### Films that contain ruthenium: calculated density of states near the Fermi level and mean nearest-neighbour distance

For 14 films that contain ruthenium, the density of states near the Fermi level and mean nearest-neighbour distance given in the table were obtained from PBE calculations performed with VASP.

| crystal | crystal structure | film | DOS within 0.2 eV of the Fermi level (states/eV per atom) | mean nearest-neighbour distance (Å) |
|---|---|---|---|---|
| VRuO4(010) | Cmmm | 13.3 Å | 0.703 | 1.860 |
| RhRuO4(001) | P2_1/c | 5.1 Å | 0.466 | 1.891 |
| Ti2RuRe(110) | Heusler | 4.4 Å | 1.151 | 2.542 |
| AlRu2Si(110) | – | 8 Å, Si at the surface | 0.657 | 2.525 |
| Cu2Ru(001) | I4/mmm | 11.6 Å | 0.953 | 2.563 |
| RhRu2(10-10) | CdI2 type | 11.7 Å | 1.310 | 2.612 |
| NbAlRu2(110) | P4/mmm | 8.8 Å | 0.573 | 2.606 |
| Ru2N(11-20) | R-3m | 6.9 Å | 1.103 | 1.885 |
| Zr3Ru2WSi3(010) | Amm2 | 17.8 Å | 0.543 | 2.579 |
| TiRu(110) | CsCl type | 4.4 Å | 0.784 | 2.527 |
| HfRu(110) | CsCl type | 13.8 Å | 0.548 | 2.753 |
| Ni2Ru2SiGe(11-20) | P3m1 | 6.2 Å | 0.979 | 2.427 |
| PdRuSi4(11-20) | R-3m | 8.1 Å | 0.426 | 2.430 |
| LaRu2P2(101) | I4/mmm | 7.6 Å | 0.813 | 2.470 |

The highest density of states near the Fermi level in the table is found for RhRu2(10-10), at 1.310 states/eV per atom, and the lowest for PdRuSi4(11-20), at 0.426 states/eV per atom. In this set of crystals, knowing the density of states near the Fermi level gives little indication of the mean nearest-neighbour distance.